Below are 9 crystals that contain zinc. We calculated their formation energy and band gap with PBEsol, using Quantum ESPRESSO 7.5.

<table>
<tr><th>crystal</th><th>structure</th><th>formation energy (eV/atom)</th><th>band gap (eV)</th></tr>
<tr><td>Ti3TaZn2Si2</td><td>Cmme</td><td>−0.3946</td><td>0.000</td></tr>
<tr><td>ZnNiAg</td><td>P-62m</td><td>0.1047</td><td>0.000</td></tr>
<tr><td>ZnNiS4</td><td>P2_1/c</td><td>−0.3804</td><td>0.000</td></tr>
<tr><td>ZnCdTe2</td><td>R-3m</td><td>−0.1976</td><td>0.000</td></tr>
<tr><td>Zn5Te2S3</td><td>R3m</td><td>−0.5775</td><td>0.153</td></tr>
<tr><td>Zn2GeO4</td><td>spinel</td><td>−1.5700</td><td>1.468</td></tr>
<tr><td>MgZn2O3</td><td>I4/mmm</td><td>−1.8392</td><td>1.539</td></tr>
<tr><td>Mg4ZnO5</td><td>Immm</td><td>−2.5046</td><td>3.247</td></tr>
<tr><td>Mg3ZnF8</td><td>C2/m</td><td>−3.2324</td><td>5.657</td></tr>
</table>

Split the table into two groups. The 3 crystals that contain magnesium have a mean band gap of 3.481 eV. The rest have a mean of 0.270 eV. Crystals with a larger band gap tend to have a lower formation energy.

Compared with measurements, PBEsol usually gives smaller band gaps.